The data set covers 8 crystals of space group Pm-3m. Their elastic constant C11, elastic constant C44 and bulk modulus are computed values, from MACE-MPA-0 calculations run in MACE.

| crystal | C11 (GPa) | C44 (GPa) | bulk modulus (GPa) |
|---|---|---|---|
| Bi | 111.9 | 3.4 | 41 |
| Sb | 125.9 | 11.9 | 47 |
| Sc3InB | 151.4 | 44.7 | 69 |
| ScSn3As4 | 160.7 | 21.9 | 73 |
| As | 217.2 | 23.0 | 84 |
| CaB6 | 342.8 | 26.3 | 149 |
| AlCo3C | 419.0 | 75.0 | 217 |
| V3WC4 | 699.4 | 131.6 | 360 |

Of the crystals listed, Bi has the lowest bulk modulus (41 GPa) and V3WC4 the highest (360 GPa). The ranking by elastic constant C11 and the ranking by bulk modulus are identical for every entry in the table.